The table lists the volume per atom, formation energy and density of 17 crystals of space group C2/m, calculated with PET-OMAD-S in UPET. The column with the mean atomic mass follows from the formula alone. Not all of these crystals are necessarily accessible in practice. The calculations do not address this, and some structures are purely hypothetical.

| crystal | mean atomic mass (u) | volume per atom (Å³) | formation energy (eV/atom) | density (g/cm³) |
|---|---|---|---|---|
| Hf2V2CN3 | 64.1 | 10.15 | -1.30 | 10.489 |
| Sc2Al2InN5 | 32.9 | 10.30 | -1.26 | 5.298 |
| Sc7InN8 | 33.8 | 11.32 | -1.80 | 4.967 |
| Sc3In2N5 | 43.5 | 11.71 | -1.16 | 6.160 |
| Nb4W2C3 | 86.1 | 13.27 | -0.39 | 10.781 |
| AlCu | 45.3 | 13.60 | -0.22 | 5.527 |
| Hf2Nb4C3 | 85.0 | 14.52 | -0.59 | 9.716 |
| Mg2PdPt | 87.5 | 15.91 | -0.54 | 9.133 |
| CaAs3 | 66.2 | 22.24 | -0.58 | 4.943 |
| ZrHfSn2S8 | 63.6 | 22.80 | -0.96 | 4.635 |
| KAg3Se2 | 86.8 | 23.06 | -0.40 | 6.248 |
| Sn2Pb3S5 | 101.9 | 24.86 | -0.52 | 6.809 |
| Ge4Sn | 81.8 | 25.02 | 0.03 | 5.433 |
| Cd5Te3Se2 | 110.3 | 25.20 | -0.33 | 7.266 |
| Na6ZnSb2 | 49.6 | 27.75 | -0.24 | 2.971 |
| Na6ZnSn2 | 49.0 | 27.76 | -0.17 | 2.929 |
| Pb4TeSe2S | 143.3 | 28.91 | -0.48 | 8.231 |

The formation energy ranges from -1.80 eV/atom for Sc7InN8 to 0.03 eV/atom for Ge4Sn. The formation energy and the volume per atom tend to rise together: a higher formation energy usually comes with a larger volume per atom. AlCu does not follow this tendency: its formation energy is higher than that of Sn2Pb3S5 (-0.22 eV/atom compared with -0.52 eV/atom), yet its volume per atom is smaller (13.60 Å³ compared with 24.86 Å³). The formation energy hardly distinguishes Hf2Nb4C3 from CaAs3, at -0.59 eV/atom and -0.58 eV/atom. The volume per atom, at 14.52 Å³ and 22.24 Å³, does.